Here 9 crystals that contain sulfur are listed with minimum direct gaps. These values were calculated in GPAW 26.7.0 with PBE0@PBE. These calculations start from structures relaxed with LDA. The mean atomic mass is taken from the formula, not from the calculations.

| crystal | mean atomic mass (u) | minimum direct gap (eV) |
|---|---|---|
| Cd6Te3SeS2 (Cm) | 100 | 2.07 |
| ZnCd2Te2S (Imm2) | 96 | 2.14 |
| Tl2SnBiAsS6 (P3) | 91 | 2.15 |
| HfS2 (P4_2/nmc) | 81 | 2.29 |
| SrSeS (Cc) | 66 | 2.52 |
| LiBS2 (P3m1) | 20 | 3.10 |
| K2PtSeS (Pmmm) | 77 | 3.50 |
| ZnS (wurtzite) | 49 | 4.36 |
| MgZn2S3 (Cc) | 42 | 4.62 |

At 4.62 eV, MgZn2S3 has the largest minimum direct gap in the table. At the other end stands Cd6Te3SeS2, with 2.07 eV. Where the mean atomic mass is higher, the minimum direct gap is usually smaller.

One exception is ZnS. Its mean atomic mass of 49 u exceeds the 20 u of LiBS2. Its minimum direct gap, 4.36 eV, is nevertheless larger than the 3.10 eV of LiBS2. In the table, 3 crystals contain zinc. Their mean minimum direct gap is 3.71 eV, against 2.60 eV for the rest.